## Crystals of space group P3m1 that contain tellurium: density and volume per atom

This file holds density and volume per atom for 13 crystals of space group P3m1 that contain tellurium. The values come from PBE calculations run in VASP. Mean atomic mass comes from the chemical formula, not from the calculations.

```
crystal   mean atomic mass (u)  density (g/cm³)  volume per atom (Å³)
HfMoTe5                    130             7.70                 28.11
HgTe                       164             7.41                 36.79
Hf2TiTe5                   130             7.16                 30.22
HfMoTe6                    130             6.94                 31.10
Bi3Te2S                    152             6.14                 41.20
HfTeSe5                    100             5.83                 28.50
ZnBe2Te3                    78             5.18                 24.93
MgCd2Te3                   105             4.90                 35.72
MgBe2Te3                    71             4.46                 26.35
Be3Te2S                     52             4.33                 20.11
Mg2CdTe3                    91             4.29                 35.07
Mg5Te2                      54             3.41                 26.22
PbTeS4                      77             2.95                 43.44
```

Crystals with a higher density mostly have a higher mean atomic mass as well. There are exceptions. The trend does not hold for Be3Te2S and PbTeS4. Density: 4.33 g/cm³ for Be3Te2S, 2.95 g/cm³ for PbTeS4. Mean atomic mass: 52 u for Be3Te2S, 77 u for PbTeS4. So Be3Te2S has the higher density, but its mean atomic mass is lower.

Density is mean atomic mass divided by volume per atom. PbTeS4 has the heavier atoms. But its volume per atom is 43.44 Å³, while that of Be3Te2S is 20.11 Å³. The extra room makes PbTeS4 the less dense crystal. Likewise, HfMoTe5 has a higher density than Bi3Te2S, 7.70 g/cm³ against 6.14 g/cm³, but a lower mean atomic mass, 130 u against 152 u. Bi3Te2S has heavier atoms than HfMoTe5, but a lower density. The atoms in Bi3Te2S are spread over more space: 41.20 Å³ per atom, compared with 28.11 Å³. That accounts for the difference.